## Calculated bulk modulus, lattice parameter c and shear modulus of crystals with the wurtzite structure

Values of bulk modulus, lattice parameter c and shear modulus are given for 12 crystals with the wurtzite structure. They were obtained from PET-OMAD-S calculations run in UPET 0.3.1.

| crystal | bulk modulus (GPa) | c (Å) | shear modulus (GPa) |
|---|---|---|---|
| AlN | 193.0 | 4.99 | 117 |
| ZnO | 142.6 | 5.22 | 38 |
| MgO | 114.9 | 5.04 | 41 |
| CdO | 101.9 | 5.67 | 13 |
| RhTe | 75.1 | 8.05 | 8 |
| InP | 63.6 | 6.82 | 30 |
| HgS | 58.3 | 6.78 | 13 |
| SiSn | 57.9 | 6.96 | 29 |
| CdSe | 51.3 | 7.03 | 14 |
| ZnTe | 48.3 | 7.06 | 23 |
| GeSn | 47.4 | 7.11 | 24 |
| MgTe | 36.2 | 7.41 | 12 |

- AlN has the highest shear modulus in the table, 117 GPa. The lowest is that of RhTe, 8 GPa.
- Crystals with a higher shear modulus tend to have a smaller lattice parameter c.
- Counter to this, GeSn combines a higher shear modulus than CdO (24 GPa against 13 GPa) with a larger lattice parameter c (7.11 Å against 5.67 Å).
- The tendency also fails for ZnTe relative to HgS. With a higher shear modulus (23 GPa against 13 GPa), ZnTe has a lattice parameter c of 7.06 Å, which is larger than the 6.78 Å of HgS.